This table collects formation energy, volume per atom and band gap for 10 crystals that contain oxygen, all obtained from r2SCAN+D3(BJ)-ATM calculations in the unnamed plane-wave code.

| crystal | structure | formation energy (eV/atom) | volume per atom (Å³) | band gap (eV) |
|---|---|---|---|---|
| YScNb2O8 | P2 | -3.4127 | 11.8 | 4.008 |
| HfTiO4 | P4/mmm | -3.3789 | 10.0 | 1.720 |
| Ta2O5 | Cmmm | -3.0779 | 13.7 | 2.694 |
| KLiTaNbO6 | R3 | -2.8260 | 12.4 | 3.314 |
| BaCaSn2O6 | I-42m | -2.4825 | 13.3 | 2.463 |
| TiIrO4 | Cmmm | -2.0837 | 10.6 | 0.000 |
| Ga2O3 | Pbcn | -2.0470 | 9.3 | 3.305 |
| MgIn2SnO6 | P-6m2 | -1.9168 | 12.5 | 0.368 |
| YAgTeO | P3m1 | -1.5085 | 22.9 | 0.000 |
| Ir3WO8 | Immm | -1.2682 | 10.8 | 0.000 |

As a rule, the formation energy is lower for the crystals whose band gap is larger. Ga2O3 departs from the tendency relative to HfTiO4: a larger band gap (3.305 eV against 1.720 eV) with a higher formation energy (-2.0470 eV/atom against -3.3789 eV/atom). The comparison of MgIn2SnO6 with TiIrO4 gives another exception. The values of band gap are 0.368 eV for MgIn2SnO6 and 0.000 eV for TiIrO4, and those of formation energy are -1.9168 eV/atom and -2.0837 eV/atom. The band gap of MgIn2SnO6 is thus larger, while its formation energy is higher.